## Table of formation energy, Fermi velocity and volume per atom for crystals that contain indium

This table lists formation energy, Fermi velocity and volume per atom for 10 crystals that contain indium. All values were calculated with PBE in GPAW 26.7.0.

\begin{tabular}{lrrrr}
\hline
crystal & structure & formation energy (eV/atom) & mean Fermi velocity (×10⁵ m/s) & volume per atom (Å³) \\
\hline
NaInSe & P4/mmm & -0.4643 & 6.4 & 31.812 \\
InCu & P4/mmm & 0.1250 & 11.1 & 17.750 \\
InIrAs & half-Heusler & -0.0580 & 6.0 & 20.170 \\
InSn & C2/m & 0.0362 & 10.1 & 27.914 \\
AlInBiAs & P3m1 & -0.0596 & 3.3 & 30.988 \\
TaInS2 & P-6m2 & -0.8872 & 4.9 & 21.428 \\
In2SeN & R-3m & 0.1204 & 9.4 & 18.634 \\
AlIn3 & P-6m2 & 0.1051 & 11.0 & 24.939 \\
InSb & Immm & 0.0052 & 11.7 & 27.896 \\
Al3In & Pmmm & 0.1200 & 11.7 & 19.404 \\
\hline
\end{tabular}

The formation energy ranges from -0.8872 eV/atom for TaInS2 to 0.1250 eV/atom for InCu. Where the formation energy is higher, the volume per atom is usually smaller. Compare InSn with TaInS2. The formation energy of InSn, 0.0362 eV/atom, is higher than the -0.8872 eV/atom of TaInS2. The volume per atom of InSn, 27.914 Å³, is larger than the 21.428 Å³ of TaInS2. This goes against the tendency. A further case runs against the tendency. For AlIn3, the formation energy is 0.1051 eV/atom, and for InIrAs it is -0.0580 eV/atom. The volume per atom of AlIn3 is larger, at 24.939 Å³ compared to 20.170 Å³ for InIrAs.